Results for sheets that contain sulfur: electron affinity and ionisation energy

Listed below are 10 sheets that contain sulfur together with their electron affinity and ionisation energy. These quantities were computed with r2SCAN+rVV10, and the calculations were run in VASP 6.6.1. The atomic positions and cell shapes were taken from earlier relaxations carried out with PBE.

| crystal | electron affinity (eV) | ionisation energy (eV) |
|---|---|---|
| Ge2Se3S | 5.95 | 6.04 |
| MoS2 | 4.38 | 6.14 |
| In2S3 | 5.82 | 7.25 |
| ZrPb3S8 | 6.70 | 6.92 |
| Mo3Se2S4 | 4.23 | 5.92 |
| MoS3 | 5.46 | 6.81 |
| TaRhS4 | 5.50 | 6.18 |
| Sb2S3 | 5.17 | 6.06 |
| Hf2Se3S | 5.05 | 6.05 |
| Mo3Se4S2 | 4.11 | 5.72 |

A larger electron affinity is, for the most part, accompanied by a higher ionisation energy. A counterexample is provided by Ge2Se3S and MoS2. With an electron affinity of 5.95 eV, Ge2Se3S exceeds the 4.38 eV of MoS2 in this respect, yet its ionisation energy is lower: 6.04 eV, as opposed to 6.14 eV for MoS2.